Listed here are the mean nearest-neighbour distance, minimum direct gap, electron affinity and surface energy of 8 films that contain magnesium, as obtained from LDA calculations run in GPAW.

| crystal | crystal structure | film | mean nearest-neighbour distance (Å) | minimum direct gap (eV) | electron affinity (eV) | surface energy (J/m²) |
|---|---|---|---|---|---|---|
| MgZnF4(100) | Cmmm | 9.7 Å | 1.938 | 4.460 | 4.718 | 0.7 |
| MgSnSeS(11-20) | R3m | 3.9 Å | 2.480 | 2.384 | 3.221 | 0.3 |
| MgZn2S3(010) | Cm | 11.5 Å | 2.282 | 2.550 | 3.593 | 0.7 |
| MgZnSe2(11-20) | R3m | 8.1 Å | 2.403 | 2.232 | 3.883 | 0.5 |
| MgSiO3(001) | Pnma | 9.5 Å | 1.804 | 3.632 | 3.398 | 1.8 |
| MgGeO3(11-20) | R-3 | 7.4 Å | 1.869 | 2.737 | 4.634 | 1.8 |
| MgS(10-10) | wurtzite | 7.0 Å | 2.344 | 3.250 | 3.431 | 0.7 |
| MgO(001) | rock salt | 6.2 Å | 2.073 | 3.637 | 1.895 | 1.2 |

If one sorts the crystals by mean nearest-neighbour distance, the minimum direct gap mostly moves the other way: a larger mean nearest-neighbour distance tends to come with a smaller minimum direct gap. The tendency does not hold for MgZnF4(100) and MgSiO3(001). With 1.938 Å against 1.804 Å, MgZnF4(100) has the larger mean nearest-neighbour distance, but with 4.460 eV against 3.632 eV, its minimum direct gap is larger. We also find the tendency broken for MgO(001) relative to MgGeO3(11-20). Even though the mean nearest-neighbour distance of MgO(001) is larger (2.073 Å, against 1.869 Å for MgGeO3(11-20)), the computed minimum direct gap of MgO(001), 3.637 eV, is larger than the 2.737 eV obtained for MgGeO3(11-20).